We calculated the bulk modulus, shear modulus and lattice parameter a of 6 crystals of space group C2 that contain sulfur with PET-OMAD-S+D3(BJ). The calculations were run in UPET, and the results are collected in the table below.

```
crystal     bulk modulus (GPa)  shear modulus (GPa)  a (Å)
Si2GeS6                  37.22                15.97   9.86
Zn6Te2Se3S               64.10                26.74  12.65
Zn6TeSe3S2               69.00                28.49  12.40
In2Cu2SeS3               75.76                21.00  12.35
Ga2Cu2SeS3               86.46                31.88  11.74
Al2Cu2SeS3               89.80                30.42  11.71
```

The lattice parameter a ranges from 9.86 Å for Si2GeS6 to 12.65 Å for Zn6Te2Se3S. The bulk modulus does not follow the lattice parameter a in any clear way across the crystals listed. Consider Al2Cu2SeS3 11.71 Å, Ga2Cu2SeS3 11.74 Å, In2Cu2SeS3 12.35 Å. Here one element moves down its group while the rest stay the same, and the lattice parameter a increases each time.